Comparing elastic constant C12 and Debye temperature across crystals of space group P6_3/mmc

We use CP2K 2026.2 with LDA to calculate the elastic constant C12 and Debye temperature of 8 crystals of space group P6_3/mmc. The table shows the results.

```
crystal	C12 (GPa)	elastic Debye temperature (K)
CsHgSb	35	145
Ni2Sn	218	297
TlBiS2	39	198
InTlS2	43	232
C	106	2278
KHgSb	38	170
AlInS3	87	364
Sn	29	222
```

The Debye temperature ranges from 145 K for CsHgSb up to 2278 K for C. Crystals with a higher elastic constant C12 tend to have a higher Debye temperature as well. KHgSb does not follow this trend. Its elastic constant C12 is higher than that of Sn (38 GPa against 29 GPa), but its Debye temperature is lower (170 K against 222 K).